This table gives calculated band gap, formation energy and mean nearest-neighbour distance of 8 crystals that contain tungsten. The calculations were done with rev-vdW-DF2 in VASP 6.6.1.

```
crystal,structure,band gap (eV),formation energy (eV/atom),mean nearest-neighbour distance (Å)
TiWMo2Te8,Cm,0.0,-0.267,2.74
ZrWMo2Te6Se2,Pm,0.0,-0.386,2.67
WCl2O2,Pmc2_1,1.9,-1.741,2.00
WMo3Te4S4,Pm,0.5,-0.570,2.52
HfWSe4,Pmn2_1,0.0,-0.754,2.59
WMoSe4,Amm2,0.9,-0.617,2.54
TaWSe3S,P3m1,0.0,-0.775,2.53
W2Te3S,P3m1,0.4,-0.228,2.64
```

In general, the mean nearest-neighbour distance decreases as the band gap increases, though not in every case. W2Te3S and TaWSe3S go against this. W2Te3S has the larger band gap (0.4 eV against 0.0 eV), yet its mean nearest-neighbour distance, 2.64 Å, is larger than that of TaWSe3S, 2.53 Å.